Data on ionisation energy, electron affinity, minimum direct gap and mean nearest-neighbour distance for films with (0001) faces that contain oxygen

Listed below are 14 films with (0001) faces that contain oxygen with their ionisation energy, electron affinity, minimum direct gap and mean nearest-neighbour distance, as obtained from r2SCAN calculations in VASP 6.6.1.

```
crystal,crystal structure,film,ionisation energy (eV),electron affinity (eV),minimum direct gap (eV),mean nearest-neighbour distance (Å)
LaOF(0001),R-3m,13.4 Å,5.8,1.306,4.51,2.45
La2O3(0001),P-3m1,6.0 Å,5.8,1.393,4.51,2.42
Y2O3(0001),P-3m1,17.4 Å,6.6,1.746,4.84,2.27
LuOF(0001),R-3m,12.4 Å,6.8,1.698,5.36,2.26
LuInO3(0001),R-3,9.8 Å,3.9,1.307,2.59,2.12
Sc2O3(0001),P-3m1,16.7 Å,7.2,3.056,4.50,2.11
In2O3(0001),R-3c,9.8 Å,6.5,4.625,1.92,2.08
ScInO3(0001),R-3,14.3 Å,6.4,2.902,3.45,2.07
ZnSnO3(0001),R-3,18.7 Å,7.0,4.646,2.41,2.01
SnO2(0001),P3_221,8.3 Å,7.7,5.383,2.37,1.95
Ga2O3(0001),R-3c,11.2 Å,7.0,3.524,3.48,1.89
MgSiO3(0001),R-3,9.1 Å,5.2,0.646,4.71,1.80
GeO2(0001),P3_221,9.5 Å,8.6,4.419,4.27,1.74
SiO2(0001),P3_221,9.1 Å,8.7,4.288,4.47,1.58
```

Of all entries, LuOF(0001) has the largest minimum direct gap, 5.36 eV, and In2O3(0001) the smallest minimum direct gap, 1.92 eV. Crystals with a larger minimum direct gap tend to have a smaller electron affinity. An exception is Sc2O3(0001): its minimum direct gap is larger than that of LuInO3(0001) (4.50 eV against 2.59 eV), but its electron affinity is larger (3.056 eV against 1.307 eV). For La2O3(0001) and SiO2(0001), the minimum direct gap is 4.51 eV and 4.47 eV respectively, nearly the same, whereas the electron affinity is 1.393 eV and 4.288 eV. Averaged over the 3 crystals that contain indium, the minimum direct gap is 2.65 eV. Over the others it is 4.13 eV.